Gap between filled and empty levels and maximum atomic spin moment for a set of hydrogen interstitials

In the table below are the gap between filled and empty levels and maximum atomic spin moment of 11 hydrogen interstitials. These values were not taken from elsewhere but calculated by us with r2SCAN in VASP 6.6.1. Before these calculations, the crystal structures had been relaxed with PBEsol.

```json
[
  {"crystal": "BN", "crystal structure": "wurtzite", "defect": "H interstitial, cell of 37 atoms", "gap between filled and empty levels (eV)": 1.88, "max. spin moment of an atom (μB)": 0.37},
  {"crystal": "Mg4Si3SnN8", "crystal structure": "P-4", "defect": "H interstitial, cell of 33 atoms", "gap between filled and empty levels (eV)": 0.24, "max. spin moment of an atom (μB)": 0.25},
  {"crystal": "Cs2NaAlCl6", "crystal structure": "Fm-3m", "defect": "H interstitial, cell of 31 atoms", "gap between filled and empty levels (eV)": 1.54, "max. spin moment of an atom (μB)": 0.23},
  {"crystal": "ScIn2Cu3O6", "crystal structure": "C2/m", "defect": "H interstitial, cell of 37 atoms", "gap between filled and empty levels (eV)": 0.37, "max. spin moment of an atom (μB)": 0.22},
  {"crystal": "NiP2O6", "crystal structure": "P-31m", "defect": "H interstitial, cell of 28 atoms", "gap between filled and empty levels (eV)": 0.00, "max. spin moment of an atom (μB)": 1.53},
  {"crystal": "K2PtF6", "crystal structure": "P-3m1", "defect": "H interstitial, cell of 28 atoms", "gap between filled and empty levels (eV)": 1.71, "max. spin moment of an atom (μB)": 0.69},
  {"crystal": "Mg3NiF8", "crystal structure": "P2/m", "defect": "H interstitial, cell of 25 atoms", "gap between filled and empty levels (eV)": 0.21, "max. spin moment of an atom (μB)": 1.44},
  {"crystal": "AlN", "crystal structure": "P6_3/mmc", "defect": "H interstitial, cell of 49 atoms", "gap between filled and empty levels (eV)": 1.18, "max. spin moment of an atom (μB)": 0.25},
  {"crystal": "Y2O3", "crystal structure": "P-3m1", "defect": "H interstitial, cell of 31 atoms", "gap between filled and empty levels (eV)": 0.00, "max. spin moment of an atom (μB)": 0.20},
  {"crystal": "KReO4", "crystal structure": "I4_1/a", "defect": "H interstitial, cell of 25 atoms", "gap between filled and empty levels (eV)": 1.01, "max. spin moment of an atom (μB)": 0.66},
  {"crystal": "Li3Sb", "crystal structure": "Fm-3m", "defect": "H interstitial, cell of 33 atoms", "gap between filled and empty levels (eV)": 0.00, "max. spin moment of an atom (μB)": 0.15}
]
```

No consistent trend links the maximum atomic spin moment to the gap between filled and empty levels across these crystals.